# Computed band gap, volume per atom, maximum zone-centre phonon frequency without LO shift and minimum optical phonon frequency for crystals that contain gallium

This memo reports the band gap, volume per atom, maximum zone-centre phonon frequency without LO shift and minimum optical phonon frequency of 11 crystals that contain gallium. All values were calculated with PBE using the unnamed plane-wave code.

```json
[
  {"crystal": "GaP (wurtzite)", "band gap (eV)": 1.28, "volume per atom (Å³)": 20.86, "max. phonon at Γ, no LO shift (cm⁻¹)": 354.56, "min. optical phonon at Γ (cm⁻¹)": 77},
  {"crystal": "GaIn4Bi5 (I-4m2)", "band gap (eV)": 0.00, "volume per atom (Å³)": 38.88, "max. phonon at Γ, no LO shift (cm⁻¹)": 161.85, "min. optical phonon at Γ (cm⁻¹)": 22},
  {"crystal": "GaIn2P3 (Imm2)", "band gap (eV)": 0.66, "volume per atom (Å³)": 24.47, "max. phonon at Γ, no LO shift (cm⁻¹)": 346.83, "min. optical phonon at Γ (cm⁻¹)": 67},
  {"crystal": "AlGaO3 (R-3c)", "band gap (eV)": 2.87, "volume per atom (Å³)": 9.53, "max. phonon at Γ, no LO shift (cm⁻¹)": 690.94, "min. optical phonon at Γ (cm⁻¹)": -163},
  {"crystal": "Sc2Ga3InN6 (Cm)", "band gap (eV)": 1.14, "volume per atom (Å³)": 11.54, "max. phonon at Γ, no LO shift (cm⁻¹)": 642.46, "min. optical phonon at Γ (cm⁻¹)": -153},
  {"crystal": "Ga2S3 (R-3)", "band gap (eV)": 0.25, "volume per atom (Å³)": 19.40, "max. phonon at Γ, no LO shift (cm⁻¹)": 326.04, "min. optical phonon at Γ (cm⁻¹)": 68},
  {"crystal": "GaIn4Sb5 (R3m)", "band gap (eV)": 0.00, "volume per atom (Å³)": 35.23, "max. phonon at Γ, no LO shift (cm⁻¹)": 192.75, "min. optical phonon at Γ (cm⁻¹)": 25},
  {"crystal": "BaCaGa4 (Pmmm)", "band gap (eV)": 0.00, "volume per atom (Å³)": 26.69, "max. phonon at Γ, no LO shift (cm⁻¹)": 222.37, "min. optical phonon at Γ (cm⁻¹)": 56},
  {"crystal": "GaInSe2 (P4/mmm)", "band gap (eV)": 0.00, "volume per atom (Å³)": 23.79, "max. phonon at Γ, no LO shift (cm⁻¹)": 140.82, "min. optical phonon at Γ (cm⁻¹)": 50},
  {"crystal": "GaInS2 (P4/mmm)", "band gap (eV)": 0.00, "volume per atom (Å³)": 20.89, "max. phonon at Γ, no LO shift (cm⁻¹)": 230.97, "min. optical phonon at Γ (cm⁻¹)": 54},
  {"crystal": "Al2GaAs2P (Imm2)", "band gap (eV)": 1.49, "volume per atom (Å³)": 22.62, "max. phonon at Γ, no LO shift (cm⁻¹)": 413.64, "min. optical phonon at Γ (cm⁻¹)": 95}
]
```

Separating the 6 crystals that contain indium from the rest gives mean band gaps of 0.30 eV and 1.18 eV, respectively. The data indicate that maximum zone-centre phonon frequency without LO shift and band gap tend to increase together. A higher maximum zone-centre phonon frequency without LO shift is mostly accompanied by a larger band gap. This does not hold for Sc2Ga3InN6 and GaP. The maximum zone-centre phonon frequency without LO shift is 642.46 cm⁻¹ for Sc2Ga3InN6 and 354.56 cm⁻¹ for GaP, whereas the band gap is 1.14 eV for Sc2Ga3InN6 and 1.28 eV for GaP, so that the band gap of Sc2Ga3InN6 is smaller. The table reports phonon frequencies, with imaginary frequencies given as negative values. A negative entry therefore signals that the structure is not stable in its present form.